# Crystals that contain terbium compared by formation energy and volume per atom

VASP calculations at the PBE level gave the formation energy and volume per atom of 8 crystals that contain terbium shown in the table. The mean atomic mass is not a result of the calculations. It follows directly from the chemical formula.

| crystal | formation energy (eV/atom) | volume per atom (Å³) | mean atomic mass (u) |
|---|---|---|---|
| Tb2Zn2Fe5 (R-3m) | -0.10 | 15.89 | 80.87 |
| Tb4Fe3B6 (C2/m) | -0.40 | 13.75 | 66.78 |
| TbGaNi5 (Pnma) | -0.39 | 13.46 | 74.59 |
| Tb3NiSi2Ge (Pnma) | -0.79 | 20.14 | 94.90 |
| Tb3Ni3Bi4 (I-43d) | -0.56 | 22.93 | 148.88 |
| TbFe3Ge9 (R32) | -0.12 | 16.70 | 75.39 |
| Tb3NiGe2 (Pnma) | -0.79 | 22.61 | 113.46 |
| TbGaNi (Pnma) | -0.63 | 18.09 | 95.78 |

There is a tendency for the volume per atom to be smaller in crystals whose formation energy is higher. This does not hold for Tb2Zn2Fe5 and TbGaNi5: Tb2Zn2Fe5 has the higher formation energy of the two, -0.10 eV/atom compared with -0.39 eV/atom, while its volume per atom of 15.89 Å³ is larger than the 13.46 Å³ of TbGaNi5.

The calculated densities are expected to be slightly low, since PBE usually gives volumes slightly larger than measured.